For 12 crystals that contain rhenium, the density of states near the Fermi level and maximum zone-centre phonon frequency without LO shift given below were calculated with PBEsol using VASP.

```
crystal   structure  DOS within 0.2 eV of the Fermi level (states/eV per atom)  max. phonon at Γ, no LO shift (cm⁻¹)
VReB4         P-6m2                                                      0.280                                 780.2
ReC2       P6_3/mmc                                                      0.384                                 639.5
Re2Si        I4/mmm                                                      0.406                                 345.4
Sr2VReO6      Fm-3m                                                      0.410                                 759.5
AgRe2          Fmmm                                                      0.617                                 210.3
Re2Pb        I4/mmm                                                      0.692                                 200.7
Re2W3          R-3m                                                      0.702                                 184.1
Fe2ReSi     Heusler                                                      0.751                                 302.3
ReW2           Fmmm                                                      0.758                                 194.0
TiNb2Re        P2/m                                                      1.017                                 258.7
Re3Mo          Pmm2                                                      1.036                                 236.7
Ni2ReSn     Heusler                                                      1.127                                 195.0
```

The density of states near the Fermi level broadly runs against the maximum zone-centre phonon frequency without LO shift: crystals whose maximum zone-centre phonon frequency without LO shift is higher mostly have a lower density of states near the Fermi level. The tendency does not hold for Re3Mo and Re2W3: the maximum zone-centre phonon frequency without LO shift of Re3Mo is higher (236.7 cm⁻¹ against 184.1 cm⁻¹), while its density of states near the Fermi level is higher (1.036 states/eV per atom against 0.702 states/eV per atom). The maximum zone-centre phonon frequency without LO shift ranges from 184.1 cm⁻¹ for Re2W3 to 780.2 cm⁻¹ for VReB4.